### Computed ionisation energy and maximum atomic spin moment for single layers

The table lists 6 single layers with their ionisation energy and maximum atomic spin moment. All values were calculated with LAK in VASP 6.6.1. The crystal structures were relaxed beforehand with another method, r2SCAN.

| crystal | ionisation energy (eV) | max. spin moment of an atom (μB) |
|---|---|---|
| MgFeBr3Cl | 5.6 | 3.6 |
| Mg2Fe2I5BrCl2 | 5.4 | 3.5 |
| CrPS4 | 6.3 | 3.0 |
| Cr2AsPS8 | 6.4 | 3.0 |
| CrAsS4 | 6.4 | 3.0 |
| CrClO | 6.7 | 2.9 |

- In general, a larger maximum atomic spin moment goes with a lower ionisation energy.
- An exception to the trend: MgFeBr3Cl has a larger maximum atomic spin moment than Mg2Fe2I5BrCl2 (3.6 μB against 3.5 μB), but a higher ionisation energy (5.6 eV against 5.4 eV).
- The 3 crystals that contain sulfur have a mean maximum atomic spin moment of 3.0 μB. The others have a mean of 3.3 μB.
- The maximum atomic spin moment is largest for MgFeBr3Cl (3.6 μB) and smallest for CrClO (2.9 μB).